**Calculated shear modulus, elastic constant C33 and mean nearest-neighbour distance for crystals that contain platinum**

Listed below are 14 crystals that contain platinum with their shear modulus, elastic constant C33 and mean nearest-neighbour distance, as calculated with PET-OMat-S in UPET 0.3.1.

```
crystal     structure  shear modulus (GPa)  C33 (GPa)  mean nearest-neighbour distance (Å)
Rb4CrPtF12       R-3m                    6      24.85                               2.1757
Na4PdPt          R-3m                    7      28.61                               2.9542
Rb4PdPtC4       P-3m1                   15     250.87                               2.1894
PdPtF6            R-3                   18      69.91                               2.0029
Sc4GaPt3         R-3m                   30     185.31                               2.8366
BaSrPt2P2       P-3m1                   31     104.00                               2.7208
Li2Zn4NiPt       R-3m                   32     191.61                               2.5443
PtGeTeSe       P4/mmm                   32     178.31                               2.7753
Cu4Ag3Pt          R3m                   39     192.06                               2.6270
Sc4Ga2PtIr       R-3m                   39     183.87                               2.8484
Al2Co5Pt         R-3m                   40     346.51                               2.4326
Ni2Cu4Pt          R3m                   70     287.15                               2.5229
FePdPt           P3m1                   71     294.35                               2.6376
NiPt           P4/mmm                   85     257.12                               2.6377
```

The table showed a tendency for crystals of higher elastic constant C33 to have a higher shear modulus. An exception was Rb4PdPtC4: its elastic constant C33 of 250.87 GPa was higher than the 178.31 GPa of PtGeTeSe, yet its shear modulus, 15 GPa, was lower than that of PtGeTeSe, 32 GPa. The tendency did not hold for Al2Co5Pt and NiPt either. Of the two, Al2Co5Pt had the higher elastic constant C33 (346.51 GPa, against 257.12 GPa for NiPt), and yet the shear modulus of Al2Co5Pt, 40 GPa, was lower than the 85 GPa of NiPt.